Values of Young's modulus, bulk modulus and formation energy in a set of crystals that contain mercury

All entries in the table come from PET-OMAD-S calculations in UPET and give the Young's modulus, bulk modulus and formation energy of 17 crystals that contain mercury.

| crystal | structure | Young's modulus (GPa) | bulk modulus (GPa) | formation energy (eV/atom) |
|---|---|---|---|---|
| MgZn3HgS5 | R3m | 65.1 | 66.40 | −0.7940 |
| Cd3HgS4 | Cm | 43.4 | 59.87 | −0.5212 |
| ZnCd2Hg2S5 | Cm | 51.0 | 61.97 | −0.4846 |
| ZnCd3Hg2Se5S | P3m1 | 41.0 | 52.88 | −0.4434 |
| KNaHgTe2 | P-4m2 | 16.1 | 23.60 | −0.4427 |
| CdHgS2 | Cm | 41.4 | 59.61 | −0.4096 |
| Cd4HgTe3Se2 | Imm2 | 37.8 | 44.43 | −0.3929 |
| ZnHg2SeS2 | I-4m2 | 47.2 | 60.28 | −0.3781 |
| ZnCd3HgTe5 | R3m | 39.1 | 41.54 | −0.3232 |
| Cu2HgSnSeS3 | Cm | 58.2 | 67.72 | −0.3146 |
| ZnHgAsBr | R3m | 35.5 | 39.45 | −0.2614 |
| CuAgHgSiSe4 | I-4 | 53.4 | 61.22 | −0.2535 |
| Ag2HgSnSe3S | Cm | 36.6 | 51.86 | −0.2106 |
| HgPbTe2 | R-3m | 32.1 | 45.35 | −0.1916 |
| Hg8SeS7 | P3m1 | 37.2 | 56.68 | −0.1873 |
| AgAu3Hg4Te4I4 | Pm | 23.7 | 26.05 | −0.1434 |
| HgAs2 | I4_122 | 44.3 | 38.61 | 0.0555 |

- A higher bulk modulus mostly goes with a higher Young's modulus, though not in every case.
- Hg8SeS7 runs against this trend: its bulk modulus is higher than that of HgAs2 (56.68 GPa against 38.61 GPa), yet its Young's modulus is lower (37.2 GPa against 44.3 GPa).
- Values of Young's modulus range from 16.1 GPa for KNaHgTe2 to 65.1 GPa for MgZn3HgS5.
- Averaged over the 5 crystals that contain tellurium, the Young's modulus is 29.8 GPa, against 46.2 GPa for the rest.